Crystals with the rock-salt structure: mean nearest-neighbour distance, Poisson's ratio and transverse speed of sound

We report here the mean nearest-neighbour distance, Poisson's ratio and transverse speed of sound of 8 crystals with the rock-salt structure. Each value comes from an r2SCAN calculation run in VASP.

```
crystal  mean nearest-neighbour distance (Å)  Poisson's ratio  transverse speed of sound (km/s)
LaSe                                    3.05             0.30                               2.3
KBr                                     3.30             0.27                               1.8
PbS                                     2.99             0.27                               2.1
KCl                                     3.14             0.26                               2.3
LiI                                     3.00             0.23                               1.8
GeC                                     2.17             0.21                               4.3
CaS                                     2.85             0.21                               4.1
MgO                                     2.10             0.18                               6.2
```

When the crystals are compared pairwise, the one with the larger mean nearest-neighbour distance mostly has the higher Poisson's ratio too. Not every pair follows the rule. For KBr the mean nearest-neighbour distance is 3.30 Å and for LaSe it is 3.05 Å, yet the Poisson's ratio of KBr (0.27) is lower than that of LaSe (0.30).